**Overview of crystals of space group R3m with calculated formation energy and density of states near the Fermi level**

The table lists the formation energy and density of states near the Fermi level of 9 crystals of space group R3m, calculated with rev-vdW-DF2 in CP2K 2026.2.

```
crystal	formation energy (eV/atom)	DOS within 0.2 eV of the Fermi level (states/eV per atom)
Ge3C	0.5744	0.143
Si3GePb2C4	0.4947	0.155
Ge7Pb3	0.2002	0.171
GaAsTeSe2	-0.1665	0.171
Si4Ge2SnC3	0.1242	0.223
Li2Ag	-0.0792	0.363
SiSnPbC	0.2262	0.377
BaRuN2	0.1967	0.567
RuPbN2	0.5448	0.750
```

Across these crystals, knowing the density of states near the Fermi level tells little about the formation energy. Ge3C marks the lower end of the density of states near the Fermi level values with 0.143 states/eV per atom, and RuPbN2 the upper end with 0.750 states/eV per atom.